# Minimum optical phonon frequency and maximum zone-centre phonon frequency without LO shift in a set of crystals of two elements

Using VASP with PBEsol, we calculated the minimum optical phonon frequency and maximum zone-centre phonon frequency without LO shift for 7 crystals of two elements. The table shows what came out. Note for the mean atomic mass: it comes from the formula alone, not from the calculations.

| crystal | structure | min. optical phonon at Γ (cm⁻¹) | mean atomic mass (u) | max. phonon at Γ, no LO shift (cm⁻¹) |
|---|---|---|---|---|
| MgSi2 | CdI2 type | 130.3 | 26.8 | 437.73 |
| Be2Ge | antifluorite | 366.5 | 30.2 | 387.99 |
| RuO2 | rutile | 179.2 | 44.4 | 716.61 |
| Ag3Pt | P6_3/mmc | 67.2 | 129.7 | 190.19 |
| ZnRe2 | I4/mmm | 186.5 | 145.9 | 226.18 |
| CdPb | WC type | 34.4 | 159.8 | 103.23 |
| SnPb3 | C2/m | 22.3 | 185.1 | 94.54 |

As a rule of thumb for this table, the maximum zone-centre phonon frequency without LO shift is lower in crystals whose mean atomic mass is higher. Not every pair fits. RuO2 has a mean atomic mass of 44.4 u and MgSi2 one of 26.8 u, so the mean atomic mass of RuO2 is higher, but the maximum zone-centre phonon frequency without LO shift of RuO2 is higher: 716.61 cm⁻¹, compared with 437.73 cm⁻¹ for MgSi2.